## Computed electron affinity and minimum direct gap of selected sheets that contain chlorine

This file covers 8 sheets that contain chlorine. Their electron affinity and minimum direct gap are results of calculations with r2SCAN+D3(BJ) in GPAW, not measured values. The geometries used here were obtained from an earlier relaxation with PBE+D3(BJ).

| crystal | form | electron affinity (eV) | minimum direct gap (eV) |
|---|---|---|---|
| Al2PCl | 2 layers | 5.35 | 2.13 |
| CdCl2 | 5 layers | 4.15 | 4.22 |
| CaCdCl4 | 2 layers | 3.81 | 4.63 |
| ZnCdCl4 | 2 layers | 3.65 | 4.56 |
| ZnCl2 | single layer | 3.13 | 5.00 |
| MgZnCl4 | 2 layers | 3.09 | 5.26 |
| Mg2ZnCl6 | single layer | 2.65 | 5.86 |
| CaCl2 | parallel, Cl over a deeper Cl | 2.34 | 6.45 |

The electron affinity and the minimum direct gap broadly move in opposite directions: where the electron affinity is larger, the minimum direct gap is usually smaller. One case that departs from this is CaCdCl4, whose electron affinity of 3.81 eV exceeds the 3.65 eV of ZnCdCl4, while its minimum direct gap of 4.63 eV is larger than the 4.56 eV of ZnCdCl4. Within the table, the minimum direct gap is largest for CaCl2, at 6.45 eV, and smallest for Al2PCl, at 2.13 eV.